Survey of band gap, effective electron mass and effective hole mass across crystals of three elements

The following 10 crystals of three elements were calculated with rSCAN. The program was GPAW. The table shows their band gap, effective electron mass and effective hole mass. The crystal structures had been relaxed beforehand with PBE. The mean atomic mass in the table was not computed. It is fixed by the chemical formula.

```
crystal   structure  band gap (eV)  mean atomic mass (u)  electron mass (mₑ)  hole mass (mₑ)
Al2SbAs       P-4m2          1.029                  62.7               0.155            0.21
Zn2In2O5   P6_3/mmc          1.146                  48.9               0.174            2.40
InBN2          P3m1          1.031                  38.4               0.181            0.39
Al4As3P       P-43m          1.712                  45.5               0.308            0.28
AlGaO3          R-3          4.447                  28.9               0.326            1.63
Tl3SbS3         R3m          1.811                 118.7               0.407            0.51
Ag2SnCl6     P4/mnc          1.607                  60.8               0.471            2.51
Tl3SbO3         R3m          1.471                 111.8               0.576            0.91
Li3PO4       Pmn2_1          6.530                  14.5               0.600            3.22
CaPbF4       P4/mmm          4.820                  53.9               0.865            2.43
```

- Crystals with a larger effective electron mass tend to have a larger effective hole mass as well. The rule is not strict.
- Not every pair follows this. Tl3SbS3 has an effective electron mass of 0.407 mₑ, and Zn2In2O5 one of 0.174 mₑ. The effective hole mass of Tl3SbS3 is smaller, however, at 0.51 mₑ compared with 2.40 mₑ.
- At the top of the range lies Li3PO4, with an effective hole mass of 3.22 mₑ. At the bottom lies Al2SbAs, with 0.21 mₑ.